**Formation energies for a set of crystals of two elements**

Values of formation energies for 13 crystals of two elements are given below. They were calculated with VASP 6.6.1 at the RPA@r2SCAN level. Before these calculations, all structures had been relaxed with r2SCAN. Unlike the other columns, the mean atomic mass follows directly from the formula.

```
crystal    structure  mean atomic mass (u)  formation energy (eV/atom)
AlAs       rock salt                    51                     −0.3119
SiGe           P-3m1                    50                      0.0219
BaSb           P-6m2                   130                     −1.1606
Ti2N       CdI2 type                    37                     −1.2877
WAs2          Cmc2_1                   111                     −0.0640
NiSi2       fluorite                    38                     −0.2249
AlRu       CsCl type                    64                     −0.6527
Al7Pt          Fm-3m                    48                     −0.2555
V3Cr           Fm-3m                    51                     −0.0419
AlSb     zinc blende                    74                     −0.3291
In3Au          Fm-3m                   135                      0.0212
V3Co           Pm-3n                    53                     −0.1471
TiPt            Pmma                   121                     −0.9595
```

The formation energy ranges from −1.2877 eV/atom for Ti2N to 0.0219 eV/atom for SiGe. Knowing the formation energy of a crystal here says little about its mean atomic mass.